Films that contain germanium: calculated surface energy relative to the bulk and H2, minimum direct gap and electron affinity

The surface energy relative to the bulk and H2, minimum direct gap and electron affinity of 6 films that contain germanium were determined by LDA calculations in CP2K 2026.2 and are presented below.

```
crystal        crystal structure              film  surface energy against bulk and H2 (J/m²)  minimum direct gap (eV)  electron affinity (eV)
SiGe5(100)                  Imm2   6.0 Å, H-capped                                       0.14                    1.494                   2.811
SiGe2Sn(110)               I-42d   6.3 Å, H-capped                                       0.16                    1.479                   3.067
Si3Ge(100)                  Fmm2   5.8 Å, H-capped                                       0.06                    1.921                   3.316
GeSn(110)            zinc blende   6.5 Å, H-capped                                       0.26                    1.450                   3.339
Si2Ge3Sn(010)               Imm2  18.0 Å, H-capped                                       0.09                    0.504                   3.472
SiGe(100)                   Iba2  10.2 Å, H-capped                                       0.03                    0.215                   3.671
```

Of all entries, SiGe(100) shows the largest electron affinity, 3.671 eV, whereas the electron affinity of SiGe5(100), 2.811 eV, is the smallest. The electron affinity generally runs counter to the minimum direct gap, being smaller in crystals whose minimum direct gap is larger. This tendency is not without exceptions. Although Si3Ge(100) has the larger minimum direct gap (1.921 eV against 1.494 eV for SiGe5(100)), its electron affinity of 3.316 eV is larger than that of SiGe5(100), 2.811 eV.